## Computed density of states near the Fermi level, surface energy and mean nearest-neighbour distance of selected films that contain tungsten

In the table, calculated values of the density of states near the Fermi level, surface energy and mean nearest-neighbour distance are given for 14 films that contain tungsten. The calculations were performed with VASP at the PBEsol level.

| crystal | crystal structure | film | DOS within 0.2 eV of the Fermi level (states/eV per atom) | surface energy (J/m²) | mean nearest-neighbour distance (Å) |
|---|---|---|---|---|---|
| TiWO4(010) | Cmmm | 6.9 Å | 0.72 | 0.86 | 1.923 |
| TaWO4(100) | Cmmm | 14.0 Å | 0.46 | 1.48 | 1.974 |
| WP2(100) | C2/m | 7.4 Å | 0.51 | 1.81 | 2.413 |
| WO2(100) | rutile | 5.0 Å | 0.53 | 2.02 | 1.941 |
| NbWSi4(010) | P2_1/m | 6.9 Å | 0.67 | 2.38 | 2.562 |
| WMoSi4(100) | Cmmm | 9.1 Å | 0.46 | 2.49 | 2.531 |
| Ni4W(110) | I4/m | 4.0 Å | 1.22 | 2.92 | 2.440 |
| IrW(100) | Pmma | 13.3 Å | 0.70 | 3.02 | 2.656 |
| ZrVWC2(11-20) | R3m | 4.6 Å | 0.55 | 3.05 | 2.032 |
| WMo2(001) | Fmmm | 13.4 Å | 0.76 | 3.15 | 2.663 |
| TiW3(100) | C2/m | 8.9 Å | 0.96 | 3.23 | 2.666 |
| TaWSi(010) | Ima2 | 9.0 Å | 0.88 | 3.26 | 2.534 |
| TiW4(100) | C2/m | 6.4 Å | 1.20 | 3.80 | 2.587 |
| TaW6(001) | C2/m | 7.0 Å | 0.77 | 4.10 | 2.620 |

The extremes of the surface energy are given by TaW6(001) with 4.10 J/m² at the upper end and by TiWO4(010) with 0.86 J/m² at the lower end. The surface energy and the mean nearest-neighbour distance are found to rise together in most cases. A departure from this tendency is seen for ZrVWC2(11-20) and NbWSi4(010). Although the surface energy of ZrVWC2(11-20) (3.05 J/m²) is higher than that of NbWSi4(010) (2.38 J/m²), its mean nearest-neighbour distance is smaller, at 2.032 Å against 2.562 Å. For TaWSi(010) relative to IrW(100), too, the tendency is not observed. With 3.26 J/m² against 3.02 J/m², the surface energy of TaWSi(010) is higher, whereas its mean nearest-neighbour distance of 2.534 Å is smaller than the value of 2.656 Å found for IrW(100). Averaged over the 3 crystals that contain oxygen, the surface energy is 1.45 J/m². For the remaining crystals, the average is 3.02 J/m².